Data set: gap between filled and empty levels and outward shift of the neighbours of point defects in crystals that contain magnesium

The table below covers 8 point defects in crystals that contain magnesium and gives the gap between filled and empty levels and outward shift of the neighbours of each. r2SCAN calculations in VASP 6.6.1 supply every value.

\begin{tabular}{lrrrr}
\hline
crystal & crystal structure & defect & gap between filled and empty levels (eV) & mean outward shift of neighbours (Å) \\
\hline
Mg2Cd2Te3S & Pmm2 & Cd vacancy (next to 4 Te), cell of 31 atoms & 0.00 & -0.262 \\
MgZn3CdSe5 & Imm2 & Se vacancy (site 2 of 5), cell of 29 atoms & 1.79 & -0.197 \\
MgZnCd3Te5 & R3m & Zn-on-Te antisite (next to 3 Cd and 1 Zn), cell of 30 atoms & 0.00 & -0.140 \\
Mg2SiO4 & spinel & O vacancy, cell of 27 atoms & 3.06 & -0.088 \\
MgCuP & Pnma & Mg vacancy, cell of 23 atoms & 0.00 & -0.004 \\
Mg2Zn3O5 & Cm & Zn-on-Mg antisite (site 1 of 2), cell of 30 atoms & 1.94 & 0.017 \\
Mg8SiGe3 & Pm-3m & Mg vacancy, cell of 23 atoms & 0.00 & 0.044 \\
MgZnO2 & Pm & Zn vacancy (site 2 of 3), cell of 23 atoms & 0.10 & 0.213 \\
\hline
\end{tabular}

Averaged over the 3 crystals that contain oxygen, the gap between filled and empty levels comes to 1.70 eV. The other crystals give a mean of 0.36 eV. We see no clear link between the outward shift of the neighbours and the gap between filled and empty levels across this table.